Each row is one of 12 crystals of two elements. The columns give the formation energy and mean nearest-neighbour distance. These were calculated in VASP with LAK.

| crystal | structure | formation energy (eV/atom) | mean nearest-neighbour distance (Å) |
|---|---|---|---|
| Sn3C5 | P-43m | 1.227 | 1.8852 |
| WSb2 | Pa-3 | 0.951 | 2.7917 |
| Re3Sn | Pm-3n | 0.706 | 2.6159 |
| CoSn | P6/mmm | 0.278 | 2.6288 |
| Si3Sn | P3m1 | 0.199 | 2.4381 |
| FeSi | P2_13 | 0.033 | 2.2729 |
| Li5Mg3 | Cmmm | −0.031 | 2.9433 |
| NbGe2 | P6_222 | −0.250 | 2.7006 |
| TiNi | CsCl type | −0.261 | 2.6241 |
| IrGe | Pnma | −0.343 | 2.4862 |
| Nb3Sb | Pm-3n | −0.350 | 2.7672 |
| ZrO2 | P4_2/nmc | −3.803 | 2.0787 |

The mean nearest-neighbour distance and the formation energy show no clear relation in this table. The largest value of the mean nearest-neighbour distance is 2.9433 Å, for Li5Mg3. The smallest is 1.8852 Å, for Sn3C5.